## Calculated density of states near the Fermi level, maximum atomic spin moment and degree of spin polarisation near the Fermi level of crystals of three elements

The density of states near the Fermi level, maximum atomic spin moment and degree of spin polarisation near the Fermi level given below for 11 crystals of three elements were obtained from optB88-vdW calculations performed with SIESTA. The crystal structures had previously been relaxed with PBEsol. The mean atomic mass requires no calculation, being determined by the composition of each crystal.

| crystal | mean atomic mass (u) | DOS within 0.2 eV of the Fermi level (states/eV per atom) | max. spin moment of an atom (μB) | degree of spin polarisation (%) |
|---|---|---|---|---|
| MnNiPd2 (Pmm2) | 82 | 1.1 | 3.49 | 0.1 |
| Mn3FeTe4 (P-3m1) | 91 | 0.8 | 3.50 | 6.9 |
| CoIr2Ru (Cm) | 136 | 1.3 | 0.99 | 10.6 |
| CoRuSi2 (P2_1) | 54 | 0.6 | 0.50 | 11.2 |
| NiPd2Rh (Pmm2) | 94 | 1.7 | 0.73 | 14.8 |
| Al2CoNi3 (P4mm) | 48 | 1.0 | 0.49 | 33.5 |
| TiFe3N (Pm-3m) | 46 | 0.7 | 0.66 | 35.8 |
| TiRuO4 (Cmmm) | 35 | 0.6 | 0.65 | 36.4 |
| Fe2NiPt (Pmmm) | 91 | 0.6 | 2.73 | 44.6 |
| NiPd2Pt (Pmm2) | 117 | 1.6 | 0.85 | 46.2 |
| Co3Ni2Rh (Amm2) | 66 | 0.9 | 1.72 | 52.8 |

- Of the crystals listed, 3 contain palladium. Their density of states near the Fermi level averages 1.5 states/eV per atom, whereas the remaining crystals average 0.8 states/eV per atom.
- Crystals with a higher mean atomic mass generally also have a higher density of states near the Fermi level, although the trend is not without exceptions.
- A comparison of Fe2NiPt and Al2CoNi3 runs against this tendency. Fe2NiPt has the higher mean atomic mass of the two (91 u against 48 u), while its density of states near the Fermi level (0.6 states/eV per atom) is lower than that of Al2CoNi3 (1.0 states/eV per atom).